Table of mean nearest-neighbour distance and density for crystals that contain gallium

For 11 crystals that contain gallium, we calculated the mean nearest-neighbour distance and density with PET-OMAD-S, using UPET, and gathered the results in the table. The mean atomic mass is simply worked out from the formula, not calculated like the other properties.

```
crystal        structure  mean nearest-neighbour distance (Å)  mean atomic mass (u)  density (g/cm³)
GaAl3As4              Cm                                 2.46                  56.3             4.09
AlGa2InAs2N2          Cm                                 2.11                  57.4             5.47
AlGaIn2Sb4           I-4                                 2.70                 101.7             5.35
YSc2GaN4            C2/m                                 2.21                  38.1             5.45
GaInN2            Pna2_1                                 2.00                  53.1             6.64
AlGaBiAs            P3m1                                 2.56                  95.2             5.84
Al2Ga5In3Sb10         Pm                                 2.67                  98.2             5.37
BaGaCuP2           I-4m2                                 2.60                  66.5             5.59
MgZn4GaOs2          R-3m                                 2.62                  92.0            10.89
Al3Ga2BSb6            Cm                                 2.49                  80.1             4.99
YSc2GaN4          I4/mmm                                 2.17                  38.1             5.42
```

There is no clear trend linking mean nearest-neighbour distance and density among these crystals. A similar mean nearest-neighbour distance does not guarantee a similar density. BaGaCuP2 and MgZn4GaOs2 are close in mean nearest-neighbour distance (2.60 Å and 2.62 Å) yet differ clearly in density (5.59 g/cm³ and 10.89 g/cm³). No crystal in the table exceeds the density of MgZn4GaOs2, at 10.89 g/cm³, and none falls below that of GaAl3As4, at 4.09 g/cm³. Averaged over the 6 crystals that contain aluminium, the density is 5.18 g/cm³. Averaged over all the others, it is 6.80 g/cm³.